Films with (001) faces that contain oxygen: band gap, surface energy and ionisation energy

The table below lists the band gap, surface energy and ionisation energy of 8 films with (001) faces that contain oxygen, all calculated with r2SCAN+D3(BJ) in the unnamed plane-wave code.

| crystal | crystal structure | film | band gap (eV) | surface energy (J/m²) | ionisation energy (eV) |
|---|---|---|---|---|---|
| Ag2SeO4(001) | Fddd | 15.7 Å | 1.062 | 0.502 | 6.45 |
| HfO2(001) | P2_1/c | 7.9 Å | 4.712 | 1.828 | 7.49 |
| Na2Be2O3(001) | P2_1/c | 9.8 Å | 3.751 | 1.190 | 4.94 |
| LaSbO4(001) | Pbcn | 7.7 Å | 2.836 | 1.417 | 6.51 |
| CO2(001) | P4_12_12 | 12.7 Å | 6.314 | −0.404 | 9.43 |
| Ag2CO3(001) | P2_1/m | 14.8 Å | 1.099 | 0.720 | 6.47 |
| SnO2(001) | rutile | 9.7 Å | 1.252 | 2.298 | 6.82 |
| SiO2(001) | rutile | 5.3 Å | 5.210 | 1.298 | 8.28 |

- Of all the crystals in the table, CO2(001) has the highest ionisation energy at 9.43 eV, while Na2Be2O3(001) has the lowest at 4.94 eV.
- Sorting the table by band gap shows the ionisation energy mostly rising with it, so crystals with a larger band gap usually have a higher ionisation energy.
- One exception to this is Na2Be2O3(001), which has a larger band gap than Ag2CO3(001) (3.751 eV against 1.099 eV), yet its ionisation energy of 4.94 eV is lower than the 6.47 eV of Ag2CO3(001).